This table holds calculated elastic constant C13, elastic constant C44 and density for 9 crystals of space group P3m1. The method was PET-OMat-S, and the program was UPET 0.3.1.

```json
[
  {"crystal": "Al2InSb3", "C13 (GPa)": 24.89, "C44 (GPa)": 21, "density (g/cm³)": 4.585},
  {"crystal": "In2Ni2Pd", "C13 (GPa)": 63.15, "C44 (GPa)": 29, "density (g/cm³)": 8.893},
  {"crystal": "Ga3As2N", "C13 (GPa)": 38.70, "C44 (GPa)": 35, "density (g/cm³)": 5.271},
  {"crystal": "In4B4As3PN4", "C13 (GPa)": 39.83, "C44 (GPa)": 48, "density (g/cm³)": 5.645},
  {"crystal": "ZrHfTi2Mo8", "C13 (GPa)": 141.46, "C44 (GPa)": 48, "density (g/cm³)": 8.934},
  {"crystal": "CoIrRuSi6", "C13 (GPa)": 157.38, "C44 (GPa)": 58, "density (g/cm³)": 6.582},
  {"crystal": "Al4GaIn7N12", "C13 (GPa)": 73.73, "C44 (GPa)": 59, "density (g/cm³)": 5.760},
  {"crystal": "Ta3NbAl8", "C13 (GPa)": 87.49, "C44 (GPa)": 70, "density (g/cm³)": 7.437},
  {"crystal": "Zr3HfAl2C2", "C13 (GPa)": 59.80, "C44 (GPa)": 84, "density (g/cm³)": 6.390}
]
```

A higher elastic constant C13 tends to go with a higher density, though not without exceptions. An exception is CoIrRuSi6. Its elastic constant C13, 157.38 GPa, is higher than that of In2Ni2Pd, 63.15 GPa, but its density, 6.582 g/cm³, is lower than the 8.893 g/cm³ of In2Ni2Pd. Split by whether they contain nitrogen, the crystals give mean densities of 5.559 g/cm³ for the 3 that do and 7.137 g/cm³ for the others. The highest density is that of ZrHfTi2Mo8, at 8.934 g/cm³, and the lowest is that of Al2InSb3, at 4.585 g/cm³.